## Mean nearest-neighbour distance and density of crystals that contain cobalt

The following table collects mean nearest-neighbour distance and density for 10 crystals that contain cobalt. These are calculated values, obtained with PBEsol using VASP 6.6.1. The column with the mean atomic mass is not calculated. Its values follow from the formula of each crystal.

\begin{tabular}{lrrrr}
\hline
crystal & structure & mean nearest-neighbour distance (Å) & mean atomic mass (u) & density (g/cm³) \\
\hline
Al4Co3 & C2/m & 2.38 & 40.68 & 4.902 \\
Al5CoAg & Cm & 2.54 & 43.10 & 4.793 \\
Mn2FeCo5 & I4/mmm & 2.43 & 57.55 & 8.662 \\
Co2Ni2Cu & Immm & 2.42 & 59.76 & 9.402 \\
CrFeCo4Ge2 & R-3m & 2.43 & 61.10 & 8.943 \\
Co3Ge2 & P-6m2 & 2.30 & 64.41 & 8.589 \\
NbCo10Mo & R-3 & 2.44 & 64.85 & 9.688 \\
CoNiSe4 & P2/m & 2.37 & 72.25 & 7.118 \\
GaCo2Re & Heusler & 2.51 & 93.45 & 12.687 \\
MnCo2Ni2Pt3 & P4mm & 2.53 & 109.43 & 14.713 \\
\hline
\end{tabular}

The density ranges from 4.793 g/cm³ for Al5CoAg to 14.713 g/cm³ for MnCo2Ni2Pt3. If we compare the density with the mean atomic mass, we see a general tendency for a higher density to come with a higher mean atomic mass. Co2Ni2Cu and CoNiSe4 are one example that goes against this tendency. Co2Ni2Cu has the higher density (9.402 g/cm³ against 7.118 g/cm³), but its mean atomic mass is lower: 59.76 u against 72.25 u. Although the atoms of CoNiSe4 are heavier, it is the less dense of the two. They take up more room, 16.855 Å³ per atom against 10.554 Å³ for Co2Ni2Cu, and since density is the mean atomic mass divided by the volume per atom, this explains the difference.